For 6 crystals that contain strontium, the density and mean nearest-neighbour distance given below were obtained from PBEsol calculations performed in VASP. Unlike the other quantities, the mean atomic mass is obtained from the formula rather than from the calculations.

```
crystal      structure  density (g/cm³)  mean atomic mass (u)  mean nearest-neighbour distance (Å)
Sr2NiTeO6         I4/m              6.2                    46                                 2.08
Sr2CrPbO6        Fm-3m              6.8                    53                                 2.10
Sr3HfTa2O9        Cmmm              7.9                    63                                 2.18
Sr6SeCN2        P4/mmm              4.3                    64                                 2.69
SrCa3In2Pd4         P1              6.2                    86                                 2.84
SrPbTe2         P4/mmm              6.5                   138                                 3.26
```

Without exception, the order of the crystals by mean nearest-neighbour distance matches their order by mean atomic mass. The mean nearest-neighbour distance ranges from 2.08 Å for Sr2NiTeO6 to 3.26 Å for SrPbTe2.